The table lists transverse speed of sound and entropy at 298 K for 13 crystals of space group I-4m2, calculated with PBEsol in VASP.

| crystal | transverse speed of sound (km/s) | entropy at 298 K (J/(K·mol of atoms)) |
|---|---|---|
| AlGa2As3 | 2.97 | 31.3 |
| AlIn2AsP2 | 2.74 | 30.9 |
| AlGa2AsP2 | 3.44 | 26.9 |
| AlGa2N3 | 4.59 | 14.4 |
| Ga2BSbAs2 | 2.77 | 31.2 |
| BaSrCu4O4 | 2.05 | 31.8 |
| Ge5Sn | 2.68 | 35.2 |
| In2BP3 | 2.95 | 26.4 |
| Al2InAs2P | 2.95 | 29.4 |
| Zn2BeSe3 | 2.59 | 31.4 |
| Ga3SbAs2 | 2.60 | 35.2 |
| AlGa2P3 | 3.77 | 24.6 |
| NbNiRuSi2 | 3.40 | 26.3 |

Where the entropy at 298 K is higher, the transverse speed of sound is usually lower. Compare AlGa2As3 with AlIn2AsP2: entropy at 298 K 31.3 J/(K·mol of atoms) and 30.9 J/(K·mol of atoms), transverse speed of sound 2.97 km/s and 2.74 km/s. Here the higher entropy at 298 K comes with the higher transverse speed of sound.